**Chromium-doped crystals: gap between filled and empty levels and change in volume per atom**

Here are 14 chromium-doped crystals. Their gap between filled and empty levels and change in volume per atom were calculated with r2SCAN in the unnamed plane-wave code.

```
crystal,crystal structure,defect,gap between filled and empty levels (eV),change in volume (%)
CaF2,fluorite,"Cr-doped, cell of 24 atoms",1.564,-1.1
SiC,P6_3mc,"Cr-doped, cell of 48 atoms",1.409,0.6
Ni2SiO4,spinel,"Cr-doped, cell of 28 atoms",1.261,1.8
Ca2VO3,C2/m,"Cr-doped, cell of 48 atoms",1.088,0.3
MnGa2Se4,I-4,"Cr-doped, cell of 35 atoms",0.599,0.3
SiO2,P4_2/mnm,"Cr-doped, cell of 48 atoms",0.595,1.3
CuSbS2,Pnma,"Cr-doped, cell of 32 atoms",0.294,1.1
CaV2O5,Pmmn,"Cr-doped, cell of 32 atoms",0.240,-0.1
ZnS,P6_3mc,"Cr-doped, cell of 32 atoms",0.000,0.5
CdSe,wurtzite,"Cr-doped, cell of 36 atoms",0.000,-0.8
GaN,zinc blende,"Cr-doped, cell of 54 atoms",0.000,0.2
CoCu2SnS4,I-42m,"Cr-doped, cell of 32 atoms",0.000,1.0
ZnTe,wurtzite,"Cr-doped, cell of 36 atoms",0.000,0.4
PbSe,rock salt,"Cr-doped, cell of 54 atoms",0.000,-1.3
```

The largest change in volume per atom belongs to Cr-doped Ni2SiO4 (1.8 %) and the smallest to Cr-doped PbSe (-1.3 %). Here the change in volume per atom and the gap between filled and empty levels look unrelated. The 3 crystals that contain silicon have a mean change in volume per atom of 1.2 %, the others 0.0 %.